For 8 crystals of the NiAs type, I give the lattice parameter a and elastic constant C13 below. These are calculated values, obtained with PET-OMAD-S as implemented in UPET.

| crystal | a (Å) | C13 (GPa) |
|---|---|---|
| AlRh | 2.89 | 155.76 |
| NbAs | 3.40 | 135.65 |
| ScS | 3.56 | 85.46 |
| ScSe | 3.74 | 78.41 |
| NbCu | 3.93 | 140.44 |
| CoBi | 3.97 | 84.12 |
| CdSe | 3.99 | 54.73 |
| ScTe | 4.04 | 67.31 |

The lattice parameter a is largest for ScTe and smallest for AlRh, at 4.04 Å and 2.89 Å respectively. On the whole, a larger lattice parameter a mostly comes with a lower elastic constant C13 here. NbCu and ScS do not fit the tendency. With 3.93 Å against 3.56 Å, NbCu has the larger lattice parameter a, while its elastic constant C13 of 140.44 GPa is higher than the 85.46 GPa of ScS. For NbCu and CoBi, a near match in lattice parameter a (3.93 Å, 3.97 Å) comes with a clear gap in elastic constant C13 (140.44 GPa, 84.12 GPa). I see a steady rise of the lattice parameter a in the series ScS 3.56 Å, ScSe 3.74 Å, ScTe 4.04 Å, where one element moves down its group.